# Band gap and ionisation energy for a set of single layers

Data: band gap and ionisation energy of 10 single layers, each value calculated in SIESTA 5.4.2 with PBEsol. The crystal structures had been relaxed with rev-vdW-DF2 beforehand.

```
crystal  band gap (eV)  ionisation energy (eV)
SnSe             0.943                     4.5
GeSnSe2          0.816                     4.9
MoTe2            1.099                     4.9
MoSe2            1.527                     5.5
GeSnS3           1.784                     5.5
BN               4.552                     6.0
NiSnBr6          1.181                     6.4
TiNiCl6          1.261                     6.9
FeCl3            0.329                     7.1
MoO3             1.530                     8.1
```

The ionisation energy does not follow the band gap in any evident way in this table. Highest value of band gap: BN, 4.552 eV. Lowest value: FeCl3, 0.329 eV.